## Substitution energy and change in volume per atom computed for gallium-doped crystals

What follows are calculated substitution energy and change in volume per atom for 10 gallium-doped crystals. I did the calculations in SevenNet at the SevenNet-0 level.

```
crystal	crystal structure	defect	substitution energy (eV)	change in volume (%)
ZnInAsSe	R3m	Ga-doped, cell of 28 atoms	0.383	0.509
HfSiO4	F-43m	Ga-doped, cell of 24 atoms	4.884	4.969
GeO2	P4_2/mnm	Ga-doped, cell of 24 atoms	1.240	1.751
Al2O3	R-3c	Ga-doped, cell of 40 atoms	3.024	0.870
Zn3Hg2Se3S2	R3m	Ga-doped, cell of 30 atoms	-1.155	-1.109
Sn4SeS7	R3m	Ga-doped, cell of 24 atoms	0.054	-2.012
Mg2AlIN2	I-4m2	Ga-doped, cell of 30 atoms	0.349	0.239
Al2PbO4	Ama2	Ga-doped, cell of 42 atoms	2.945	0.630
HfCoNiSi2	C2/m	Ga-doped, cell of 30 atoms	1.124	0.627
Si9Ge	Imm2	Ga-doped, cell of 30 atoms	0.077	0.684
```

- Of all the crystals here, Ga-doped HfSiO4 has the highest substitution energy, 4.884 eV, and Ga-doped Zn3Hg2Se3S2 the lowest substitution energy, -1.155 eV.
- I see a general trend: a higher substitution energy usually comes with a larger change in volume per atom.
- Ga-doped ZnInAsSe and Ga-doped Si9Ge don't fit the trend. Although Ga-doped ZnInAsSe has the higher substitution energy (0.383 eV versus 0.077 eV), its change in volume per atom is smaller: 0.509 % against 0.684 %.
- Among the 4 crystals that contain oxygen, the mean substitution energy is 3.023 eV, compared with 0.139 eV for the remaining ones.

These are neutral defects, with energies referred to the pure elements for the atoms added or removed.